## Calculated Fermi velocity and maximum atomic spin moment for crystals of space group P-6m2

This table covers Fermi velocity and maximum atomic spin moment for 9 crystals of space group P-6m2. The numbers come from calculations. They were run in VASP with r2SCAN. The geometries were not relaxed in this step. They had been relaxed with PBEsol before. The atomic mass column needs no calculation. The formula fixes it.

| crystal | mean Fermi velocity (×10⁵ m/s) | max. spin moment of an atom (μB) | mean atomic mass (u) |
|---|---|---|---|
| Mn2BiAs | 4.9 | 3.568 | 98 |
| Fe2CoPt | 2.8 | 2.942 | 91 |
| ZnCoO2 | 1.4 | 2.672 | 39 |
| CoCu2Ag | 5.4 | 1.947 | 73 |
| Co3Ag | 3.3 | 1.866 | 71 |
| Co3Cu | 3.0 | 1.817 | 60 |
| Sc2V | 3.3 | 1.755 | 47 |
| Co2AuSn | 3.9 | 1.527 | 108 |
| Ni3Pd | 2.2 | 0.821 | 71 |

The top value of the maximum atomic spin moment belongs to Mn2BiAs: 3.568 μB. The bottom value belongs to Ni3Pd: 0.821 μB. In this set, the mean atomic mass does not follow the maximum atomic spin moment in any clear way.